### Crystals that contain vanadium compared by minimum optical phonon frequency and maximum zone-centre phonon frequency without LO shift

The table covers 12 crystals that contain vanadium. Each row gives minimum optical phonon frequency and maximum zone-centre phonon frequency without LO shift as calculated with PET-OMat-S, using UPET 0.3.1.

```
crystal,structure,min. optical phonon at Γ (cm⁻¹),"max. phonon at Γ, no LO shift (cm⁻¹)"
NaLiV4O8,F-43m,-824.89,636.8
HfV3O8,C222,-772.42,767.1
MgV2GeO8,Amm2,-165.02,877.7
VBC2,P6_3mc,-86.25,746.4
HfTi2VO8,P-4m2,-70.50,691.8
TaV2C2,P6_3/mmc,-68.91,644.4
Ta5VC4,P-3m1,-59.55,658.8
TiTaVGe3,Imm2,-59.19,286.9
Hf2V,P-3m1,38.87,294.1
VGe2B,R3m,75.92,503.3
VCrCl2F6,Fm-3m,95.85,483.8
V2W3,C2/m,131.50,269.3
```

The minimum optical phonon frequency ranges from -824.89 cm⁻¹ for NaLiV4O8 up to 131.50 cm⁻¹ for V2W3. I see a tendency for the minimum optical phonon frequency to be lower in crystals whose maximum zone-centre phonon frequency without LO shift is higher. Compare VBC2 with NaLiV4O8. The maximum zone-centre phonon frequency without LO shift is 746.4 cm⁻¹ for VBC2 and 636.8 cm⁻¹ for NaLiV4O8. The minimum optical phonon frequency is -86.25 cm⁻¹ and -824.89 cm⁻¹. So VBC2 has the higher maximum zone-centre phonon frequency without LO shift and yet the higher minimum optical phonon frequency. The maximum zone-centre phonon frequency without LO shift hardly separates NaLiV4O8 (636.8 cm⁻¹) from TaV2C2 (644.4 cm⁻¹), while the minimum optical phonon frequency does: -824.89 cm⁻¹ for NaLiV4O8, -68.91 cm⁻¹ for TaV2C2. Averaged over the crystals that contain oxygen, 4 in all, the minimum optical phonon frequency is -458.21 cm⁻¹. For the rest it is 8.53 cm⁻¹. A negative phonon frequency in this table stands for an imaginary frequency. It indicates that the structure does not remain stable in this form.